For 10 crystals of space group C2/c, the band gaps were calculated with LAK in VASP 6.6.1, and the table gathers the results. The atomic positions and cell shapes were taken from r2SCAN relaxations done beforehand. The mean atomic mass is not a calculated result. It follows directly from the chemical formula.

```
crystal     mean atomic mass (u)  band gap (eV)
Hf4CN3                     96.00            0.0
NiSi                       43.39            0.0
KSbS2                      56.24            1.9
BiO2                       80.33            1.7
Sc3Ga2InN6                 39.43            2.2
YScSi2O7                   27.46            5.2
YTaO4                      55.64            4.8
AgAuPt                    166.64            0.0
Pd3Ir                     127.87            0.0
Hf2N2O                     80.20            2.8
```

With mean atomic masses of 56.24 u and 55.64 u, KSbS2 and YTaO4 are almost level in mean atomic mass, but not in band gap, where they reach 1.9 eV and 4.8 eV. In most rows, mean atomic mass and band gap pull in opposite directions: a higher mean atomic mass usually comes with a smaller band gap. One pair that goes against it is Hf2N2O and NiSi. Although Hf2N2O has the higher mean atomic mass, 80.20 u compared with 43.39 u, its band gap of 2.8 eV is larger than the 0.0 eV of NiSi. A mean band gap of 3.6 eV for the 4 crystals that contain oxygen stands against 0.7 eV for all the others.